The table lists the effective hole mass, band gap and formation energy of 17 crystals of space group R3, calculated with r2SCAN in VASP.

```
crystal      hole mass (mₑ)  band gap (eV)  formation energy (eV/atom)
YTiAl2O6               7.02          0.797                       -3.34
BaCaScNbO6             3.25          3.678                       -3.42
Li4Ta3NbO12            3.04          4.099                       -2.95
Sc2SnPbO6              2.73          2.787                       -2.68
LaLu2AlO6              2.55          4.472                       -3.57
Al3GaO6                1.79          5.739                       -3.05
K6NbPSe8               1.33          2.241                       -1.17
CsCdP3O6               1.11          3.722                       -1.87
ScAl2GaS6              0.97          1.857                       -1.27
CsHgAs3O6              0.93          1.899                       -1.24
AlGaIn2S6              0.67          1.426                       -0.81
Ga5InN6                0.44          1.745                       -0.56
Zn2CdO3                0.39          0.630                       -1.47
RhIr3Sb4Se4            0.39          1.151                       -0.58
Rh3IrSb4Se4            0.36          0.835                       -0.62
Si13Sn                 0.22          0.781                        0.04
Ge7Te6Se               0.21          0.614                       -0.05
```

Where the formation energy is higher, the effective hole mass is usually smaller. The tendency fails for K6NbPSe8 and Zn2CdO3. Although K6NbPSe8 has the higher formation energy, -1.17 eV/atom against -1.47 eV/atom, its effective hole mass of 1.33 mₑ is larger than the 0.39 mₑ of Zn2CdO3.